# Results for crystals of space group P4/mmm: density of states near the Fermi level, net spin moment per atom and Fermi velocity

For 9 crystals of space group P4/mmm, the density of states near the Fermi level, net spin moment per atom and Fermi velocity were computed at the BLYP level in SIESTA and are listed here. We did not relax the structures again. They had been relaxed earlier with PBE.

| crystal | DOS within 0.2 eV of the Fermi level (states/eV per atom) | net moment per atom (μB) | mean Fermi velocity (×10⁵ m/s) |
|---|---|---|---|
| In2CoNi | 0.597 | 0.21 | 4.31 |
| Fe2CoPd | 0.718 | 1.92 | 3.38 |
| Al2CoIr | 0.315 | 0.05 | 4.06 |
| Al2CoCu | 0.413 | 0.10 | 5.42 |
| Al2CoNi | 0.510 | 0.12 | 4.51 |
| Fe2CoNi | 0.980 | 1.83 | 3.10 |
| AlCo2Ir | 1.000 | 0.62 | 2.69 |
| CoNiPd2 | 1.580 | 0.82 | 2.19 |
| Al2CoPt | 0.362 | 0.18 | 6.16 |

As a tendency, a higher density of states near the Fermi level went with a lower Fermi velocity in this table. The trend did not hold for Al2CoCu and Al2CoIr: Al2CoCu had the higher density of states near the Fermi level (0.413 states/eV per atom, against 0.315 states/eV per atom for Al2CoIr), but its Fermi velocity, 5.42 ×10⁵ m/s, was higher than that of Al2CoIr, 4.06 ×10⁵ m/s. CoNiPd2 came out with the highest density of states near the Fermi level, 1.580 states/eV per atom, while Al2CoIr had the lowest density of states near the Fermi level, 0.315 states/eV per atom.